# Table of crystals of three elements with mean nearest-neighbour distance, minimum optical phonon frequency, maximum zone-centre phonon frequency without LO shift and minimum direct gap

Each row of the table is one of 14 crystals of three elements. The columns give the mean nearest-neighbour distance, minimum optical phonon frequency, maximum zone-centre phonon frequency without LO shift and minimum direct gap. These are results of r2SCAN+D4 calculations in the unnamed plane-wave code.

\begin{tabular}{lrrrr}
\hline
crystal & mean nearest-neighbour distance (Å) & min. optical phonon at Γ (cm⁻¹) & max. phonon at Γ, no LO shift (cm⁻¹) & minimum direct gap (eV) \\
\hline
In2CdO4 (spinel) & 2.1834 & 85.28 & 609 & 1.7 \\
In2AsP (R3m) & 2.5726 & 48.44 & 309 & 0.5 \\
SiC2N4 (Pn-3m) & 1.2671 & -78.15 & 2466 & 4.8 \\
GaInN2 (P-4m2) & 2.0104 & 151.21 & 637 & 0.7 \\
LiGaSe2 (I-42d) & 2.4376 & 75.42 & 351 & 2.8 \\
LiH2N (I-4) & 1.2814 & 120.09 & 3511 & 4.1 \\
LiInSe2 (I-42d) & 2.5504 & 64.20 & 355 & 2.1 \\
Al2AsP (P3m1) & 2.3946 & 66.47 & 450 & 2.4 \\
Au2SO4 (Fddd) & 1.6529 & 13.45 & 1065 & 1.6 \\
AlAgS2 (P6\_3/mmc) & 2.3640 & 13.01 & 501 & 2.2 \\
InAlN2 (P3m1) & 1.9465 & 150.80 & 731 & 1.4 \\
Zn4SeS3 (P-43m) & 2.3450 & 83.56 & 317 & 2.4 \\
Li4HN (I4\_1/a) & 1.9323 & 170.39 & 907 & 2.8 \\
In2SeS (P-3m1) & 2.5845 & 18.04 & 279 & 1.1 \\
\hline
\end{tabular}

- The mean nearest-neighbour distance ranges from 1.2671 Å for SiC2N4 to 2.5845 Å for In2SeS.
- As a rule, a higher maximum zone-centre phonon frequency without LO shift goes with a smaller mean nearest-neighbour distance in this table.
- Not every pair follows the trend. For LiInSe2, the maximum zone-centre phonon frequency without LO shift is 355 cm⁻¹ and the mean nearest-neighbour distance is 2.5504 Å. For Zn4SeS3, they are 317 cm⁻¹ and 2.3450 Å. So LiInSe2 has the higher maximum zone-centre phonon frequency without LO shift but the larger mean nearest-neighbour distance.

Check the phonon table for negative frequencies. Each one stands for an imaginary frequency. Their presence means that this form of the structure is not stable.